The values in the table below are the density and mean nearest-neighbour distance of 14 crystals of space group Fdd2, calculated with MACE-MPA-0 using MACE 0.3.16.

| crystal | density (g/cm³) | mean nearest-neighbour distance (Å) |
|---|---|---|
| WSiGe | 11.1 | 2.591 |
| WMo3N4 | 11.0 | 2.169 |
| Au2O3 | 10.4 | 2.016 |
| TaSiGe | 10.2 | 2.627 |
| WSb2 | 10.1 | 2.719 |
| CoAg | 9.5 | 2.506 |
| TaNb2P3 | 8.2 | 2.510 |
| Au2Se3 | 8.1 | 2.520 |
| MoSiGe | 7.6 | 2.593 |
| Au2S3 | 7.3 | 2.376 |
| Ag2O3 | 6.5 | 2.032 |
| RbKPd3Te4 | 5.6 | 2.914 |
| HfP2S6 | 2.8 | 2.091 |
| P2O5 | 2.4 | 1.518 |

In this set of crystals, knowing the mean nearest-neighbour distance tells you little about the density. With a mean nearest-neighbour distance of 2.591 Å, WSiGe is almost level with MoSiGe at 2.593 Å, but the density is 11.1 g/cm³ for WSiGe and 7.6 g/cm³ for MoSiGe. RbKPd3Te4 comes out with the largest mean nearest-neighbour distance in the table (2.914 Å), and P2O5 with the smallest mean nearest-neighbour distance (1.518 Å). With each step down the group for the one element that changes, the mean nearest-neighbour distance increases, as the series Au2O3 2.016 Å, Au2S3 2.376 Å, Au2Se3 2.520 Å shows.